The table lists band gap, lattice parameter a and formation energy for 17 crystals of space group Cmme that contain oxygen, all calculated with PBEsol in VASP 6.6.1.

<table>
<tr><th>crystal</th><th>band gap (eV)</th><th>a (Å)</th><th>formation energy (eV/atom)</th></tr>
<tr><td>Y3TaO7</td><td>2.00</td><td>7.361</td><td>-3.2948</td></tr>
<tr><td>MgCuO2</td><td>0.00</td><td>6.013</td><td>-1.7085</td></tr>
<tr><td>CaAgO2</td><td>0.00</td><td>6.823</td><td>-1.6549</td></tr>
<tr><td>Li3InO2</td><td>0.00</td><td>5.923</td><td>-1.2949</td></tr>
<tr><td>LiCuO</td><td>1.04</td><td>5.495</td><td>-1.0812</td></tr>
<tr><td>LiAuO</td><td>1.14</td><td>6.317</td><td>-0.9371</td></tr>
<tr><td>LiAgO</td><td>0.95</td><td>6.112</td><td>-0.9236</td></tr>
<tr><td>NaAuO</td><td>1.61</td><td>6.901</td><td>-0.7423</td></tr>
<tr><td>InCuO</td><td>0.00</td><td>5.946</td><td>-0.4741</td></tr>
<tr><td>InCu3O2</td><td>0.00</td><td>5.952</td><td>-0.4137</td></tr>
<tr><td>TlCuO</td><td>0.00</td><td>6.849</td><td>-0.4044</td></tr>
<tr><td>InAgO</td><td>0.00</td><td>6.763</td><td>-0.3169</td></tr>
<tr><td>InAuO</td><td>0.00</td><td>6.199</td><td>-0.2893</td></tr>
<tr><td>CuAgO</td><td>0.27</td><td>5.931</td><td>-0.2707</td></tr>
<tr><td>TlAuO</td><td>0.00</td><td>6.706</td><td>-0.2378</td></tr>
<tr><td>InAg3O2</td><td>0.00</td><td>6.138</td><td>-0.1834</td></tr>
<tr><td>CuHgO</td><td>0.00</td><td>5.645</td><td>-0.1820</td></tr>
</table>

The largest lattice parameter a in the table belongs to Y3TaO7 (7.361 Å), the smallest lattice parameter a to LiCuO (5.495 Å). No clear relation between band gap and lattice parameter a shows up in this table. For InCuO 5.946 Å, InAgO 6.763 Å, InAuO 6.199 Å, where only one element changes down a group, the lattice parameter a goes up at some steps and down at others.